This table covers 6 crystals of space group R3m. Their band gap, effective hole mass and effective electron mass were calculated with AK13 using VASP. Structural relaxation preceded these calculations and was done with r2SCAN.

| crystal | band gap (eV) | hole mass (mₑ) | electron mass (mₑ) |
|---|---|---|---|
| AlGa3InSb5 | 0.377 | 0.11 | 0.041 |
| AlGa3InAs5 | 0.958 | 0.24 | 0.090 |
| B7Sb2As2P3 | 0.861 | 0.37 | 0.382 |
| AlGa3InP5 | 2.043 | 0.42 | 0.227 |
| SiC | 2.773 | 0.65 | 0.392 |
| AlGa3InN5 | 1.468 | 0.69 | 0.221 |

A larger effective hole mass goes, on the whole, with a larger band gap. Against the trend, B7Sb2As2P3 combines a larger effective hole mass than AlGa3InAs5 (0.37 mₑ versus 0.24 mₑ) with a smaller band gap (0.861 eV versus 0.958 eV). The band gap ranges from 0.377 eV for AlGa3InSb5 to 2.773 eV for SiC.